Calculated effective electron mass and electron affinity for sheets that contain bismuth

The table lists effective electron mass and electron affinity for 9 sheets that contain bismuth. All values were calculated with PBEsol in VASP.

```
crystal     electron mass (mₑ)  electron affinity (eV)
SrBiTe2F                  0.13                   4.441
GeBiSbTe4                 0.09                   4.180
SrBiO2F                   0.20                   3.360
GeSnBi4Se8                0.11                   5.018
Bi4Se5S                   0.11                   5.109
SrBiS2F                   0.10                   4.381
Bi4Sb2S9                  0.15                   5.294
BaBi2Te4                  0.11                   4.607
SrBiSe2F                  0.11                   4.506
```

Here the electron affinity of a crystal does not help to predict its effective electron mass. Averaged over the 4 crystals that contain fluorine, the electron affinity is 4.172 eV. Over all other crystals it is 4.842 eV. Bi4Sb2S9 has the largest electron affinity in the table, 5.294 eV. SrBiO2F has the smallest electron affinity, 3.360 eV.